This page collects mean nearest-neighbour distance and lattice parameter c for 8 crystals of space group R3c that contain oxygen. All values come from vdW-DF-cx calculations in SIESTA 5.4.2.

| crystal | mean nearest-neighbour distance (Å) | c (Å) |
|---|---|---|
| CrCoO3 | 1.9106 | 13.276 |
| CrFeO3 | 1.9226 | 13.387 |
| LiNbO3 | 1.9279 | 13.837 |
| CrRuO3 | 1.9456 | 13.334 |
| VCrO3 | 1.9637 | 13.292 |
| NaNbO3 | 2.0155 | 13.704 |
| CrSbO3 | 2.0202 | 13.348 |
| RuSbO3 | 2.0946 | 12.184 |

The mean nearest-neighbour distance ranges from 1.9106 Å for CrCoO3 to 2.0946 Å for RuSbO3. The lattice parameter c does not follow the mean nearest-neighbour distance in any clear way here.